### Calculated volume per atom and formation energy of crystals of space group P6_3/mmc that contain tin

The table lists the volume per atom and formation energy of 8 crystals of space group P6_3/mmc that contain tin, calculated with PBEsol in Quantum ESPRESSO.

<table>
<tr><th>crystal</th><th>volume per atom (Å³)</th><th>formation energy (eV/atom)</th></tr>
<tr><td>BaSnS3</td><td>25.1</td><td>-1.089</td></tr>
<tr><td>Ti2SnP</td><td>17.5</td><td>-0.880</td></tr>
<tr><td>ZrNi2Sn</td><td>15.5</td><td>-0.567</td></tr>
<tr><td>KSnP</td><td>30.5</td><td>-0.094</td></tr>
<tr><td>V3Sn</td><td>15.0</td><td>-0.051</td></tr>
<tr><td>Au2Sn</td><td>19.8</td><td>-0.019</td></tr>
<tr><td>Ta3Sn</td><td>18.5</td><td>0.020</td></tr>
<tr><td>ZnSn3</td><td>23.7</td><td>0.092</td></tr>
</table>

From these values, no systematic dependence of the formation energy on the volume per atom can be identified. The largest volume per atom in the table is found for KSnP (30.5 Å³), the smallest for V3Sn (15.0 Å³).